Table of effective electron mass, effective hole mass and band gap for crystals that contain gallium

Calculations with rSCAN in VASP give the effective electron mass, effective hole mass and band gap listed below for 20 crystals that contain gallium. The geometries used here come from a relaxation carried out beforehand with PBEsol. The mean atomic masses are obtained from the formulas, not from the calculations.

| crystal | mean atomic mass (u) | electron mass (mₑ) | hole mass (mₑ) | band gap (eV) |
|---|---|---|---|---|
| GaBP2 (P3m1) | 35.6 | 0.316 | 0.32 | 0.5 |
| AlGa7Sb8 (P-4m2) | 93.1 | 0.035 | 0.08 | 0.6 |
| GaInN2 (P6_3mc) | 53.1 | 0.096 | 0.75 | 0.6 |
| AlGa2Sb2P (I-4m2) | 73.5 | 0.195 | 0.15 | 0.7 |
| Ga2InAs2P (Imm2) | 72.5 | 0.058 | 0.13 | 0.8 |
| Al2Ga3Sb5 (Imm2) | 87.2 | 0.134 | 0.12 | 0.8 |
| AlGa3In2As5P (Cm) | 72.6 | 0.076 | 0.17 | 0.8 |
| GaC2N (P222_1) | 26.9 | 0.608 | 0.42 | 0.9 |
| AlGa2In3N6 (P31m) | 49.6 | 0.126 | 0.36 | 1.0 |
| Al2GaIn3N6 (P31m) | 46.0 | 0.154 | 0.43 | 1.2 |
| Al3Ga3InAs7 (Cm) | 66.4 | 0.085 | 0.19 | 1.3 |
| Al3Ga4As7 (R3m) | 63.2 | 0.081 | 0.17 | 1.3 |
| AlGa3In2AsP5 (Cm) | 58.0 | 0.209 | 0.27 | 1.4 |
| Al2Ga3As5 (Imm2) | 63.8 | 0.090 | 0.18 | 1.5 |
| Al2GaAsP2 (P3m1) | 43.4 | 0.339 | 0.24 | 1.5 |
| Sc2GaInO6 (P-3m1) | 37.0 | 0.316 | 0.78 | 2.8 |
| GdGa3O6 (Cm) | 46.2 | 0.292 | 1.50 | 2.8 |
| Al3Ga4N7 (R3m) | 32.7 | 0.236 | 0.72 | 2.9 |
| AlGa3O6 (Cm) | 33.2 | 0.297 | 3.17 | 3.4 |
| ScGa3O6 (R3) | 35.0 | 0.333 | 1.89 | 4.0 |

In most cases, the crystals with a larger effective hole mass are those with a lower mean atomic mass. The tendency does not hold for every pair. For GaInN2, the effective hole mass is larger than for GaBP2 (0.75 mₑ and 0.32 mₑ), but the mean atomic mass is higher (53.1 u and 35.6 u). A further exception is GdGa3O6. Its effective hole mass of 1.50 mₑ is larger than the 0.42 mₑ of GaC2N, yet its mean atomic mass, 46.2 u, is higher than that of GaC2N (26.9 u). Of all crystals listed, AlGa3O6 has the largest effective hole mass (3.17 mₑ), while AlGa7Sb8 has the smallest (0.08 mₑ). For the 4 crystals that contain oxygen, the effective hole mass averages 1.83 mₑ. The other crystals average 0.29 mₑ. These calculations say nothing about whether each crystal can be made. Some of them exist only on paper.